**Gallium vacancies compared by defect formation energy, maximum shift of a host atom and outward shift of the neighbours**

The table collects PET-OMat-S results from UPET 0.3.1 for the defect formation energy, maximum shift of a host atom and outward shift of the neighbours of 11 gallium vacancies.

```
crystal     crystal structure                                      defect  defect formation energy (eV)  max. shift of a host atom (Å)  mean outward shift of neighbours (Å)
TiGa3                  I4/mmm  Ga vacancy (site 2 of 2), cell of 35 atoms                         0.986                          0.085                                -0.041
GaInSb2                 P-4m2                Ga vacancy, cell of 31 atoms                         1.871                          0.330                                -0.312
AlGa5As6                   Pm  Ga vacancy (site 1 of 5), cell of 23 atoms                         3.037                          0.262                                -0.132
Al2GaAs3                 P3m1  Ga vacancy (site 1 of 2), cell of 35 atoms                         3.160                          0.224                                -0.178
AlGa2As3                 Imm2                Ga vacancy, cell of 29 atoms                         3.296                          0.203                                -0.191
GaAlAs2                   R3m                Ga vacancy, cell of 27 atoms                         3.390                          0.170                                -0.156
Ga2In2AsP3                R3m  Ga vacancy (next to 4 P), cell of 31 atoms                         3.693                          0.404                                -0.087
Al3Ga2AsP4                 Cm  Ga vacancy (site 1 of 2), cell of 29 atoms                         4.596                          0.099                                -0.068
ScAlGaN3                 P3m1                Ga vacancy, cell of 23 atoms                         5.139                          0.106                                 0.095
Ga3AlN4                    Cm  Ga vacancy (site 2 of 3), cell of 31 atoms                         6.858                          0.203                                 0.181
AlGa4InN6                  Cm  Ga vacancy (site 3 of 4), cell of 35 atoms                         7.060                          0.260                                 0.244
```

A larger outward shift of the neighbours largely goes together with a higher defect formation energy, though not for every pair of crystals. The tendency does not hold for the Ga vacancy in TiGa3 and the Ga vacancy in AlGa2As3. With an outward shift of the neighbours of -0.041 Å, the Ga vacancy in TiGa3 exceeds the Ga vacancy in AlGa2As3 (-0.191 Å) in this respect, but its defect formation energy of 0.986 eV is lower than that of the Ga vacancy in AlGa2As3, which is 3.296 eV. The energies given here are for neutral defects, with the pure elements as the source and sink of atoms.